# Calculated shear modulus, transverse speed of sound, maximum zone-centre phonon frequency without LO shift and volume per atom of crystals that contain palladium

The table below lists the shear modulus, transverse speed of sound, maximum zone-centre phonon frequency without LO shift and volume per atom of 16 crystals that contain palladium, as I calculated them with PET-OMat-S in UPET 0.3.1.

```
crystal      structure  shear modulus (GPa)  transverse speed of sound (km/s)  max. phonon at Γ, no LO shift (cm⁻¹)  volume per atom (Å³)
Fe2Ni4PdPt        Amm2                 82.3                              2.75                                 256.0                  12.4
CoNi4Pd2Pt        P4mm                 77.3                              2.59                                 256.4                  12.6
MnFe3Ni2Pd2       P4mm                 72.3                              2.84                                 260.6                  12.8
Co3Pd2Pt2       I4/mmm                 75.0                              2.35                                 229.2                  13.6
FeCoPd2           P2/m                 67.7                              2.60                                 255.3                  13.6
NiPd2WSi2         P3m1                 23.0                              1.49                                 284.6                  13.7
Ni3Pd5            Cmm2                 53.3                              2.23                                 243.3                  13.8
ZrNi2PdSi4          Pm                 51.2                              2.88                                 438.9                  14.4
PdPtSi            Amm2                 48.7                              1.97                                 373.6                  14.6
Li2Pd7Pt7           Cm                 58.2                              1.99                                 338.8                  15.0
Pd4Ir4Si7Ge         Pm                 73.2                              2.69                                 408.4                  15.0
Ti3CoPd2Ge3       Amm2                 62.8                              2.86                                 277.0                  15.2
PdRuSi4           R-3m                 17.4                              1.75                                 339.6                  15.7
PdMoGe2           P2_1                 52.4                              2.39                                 268.5                  15.7
CoCuPdSn          P3m1                 12.2                              1.19                                 269.0                  16.7
Cd7Pd3           Im-3m                  6.1                              0.85                                 180.7                  21.8
```

Where the shear modulus is higher, the volume per atom tends to be smaller. The tendency does not hold for Ti3CoPd2Ge3 and NiPd2WSi2. The shear modulus of Ti3CoPd2Ge3 is higher (62.8 GPa against 23.0 GPa), but its volume per atom (15.2 Å³) is larger than that of NiPd2WSi2 (13.7 Å³). Compared with Ni3Pd5, Pd4Ir4Si7Ge is also out of line. Its shear modulus is higher (73.2 GPa against 53.3 GPa), whereas its volume per atom is larger (15.0 Å³ against 13.8 Å³).

I cannot tell from these calculations whether every crystal listed here can be made. Some are known only on paper.